We calculated the surface energy, band gap and work function of 7 films that contain aluminium using PBEsol as implemented in Quantum ESPRESSO 7.5, and the results are collected in the following table.

\begin{tabular}{lrrrrr}
\hline
crystal & crystal structure & film & surface energy (J/m²) & band gap (eV) & work function (eV) \\
\hline
SrAl2InSb(11-20) & P3m1 & 9.0 Å & 0.54 & 0.000 & 3.3 \\
Al4Cd(10-11) & R-3m & 7.5 Å & 0.85 & 0.000 & 4.2 \\
Li3Al2(10-11) & R-3m & 11.1 Å & 0.95 & 0.000 & 3.3 \\
AlAg4(10-11) & R-3m & 5.0 Å & 1.08 & 0.000 & 4.4 \\
Al2BAs3(010) & Imm2 & 5.7 Å & 1.09 & 0.000 & 4.6 \\
Al5Cu3Ir(010) & Imm2 & 13.0 Å & 1.23 & 0.000 & 4.6 \\
AlGaNiRu(110) & P4mm & 4.2 Å & 2.05 & 0.000 & 4.8 \\
\hline
\end{tabular}

- Of all entries, AlGaNiRu(110) shows the highest surface energy, 2.05 J/m², and SrAl2InSb(11-20) the lowest, 0.54 J/m².
- In general, a larger work function goes along with a higher surface energy in this set.
- This trend does not hold for every pair, however. Of Al4Cd(10-11) and Li3Al2(10-11), Al4Cd(10-11) has the larger work function (4.2 eV against 3.3 eV), yet its surface energy (0.85 J/m²) is lower than that of Li3Al2(10-11) (0.95 J/m²).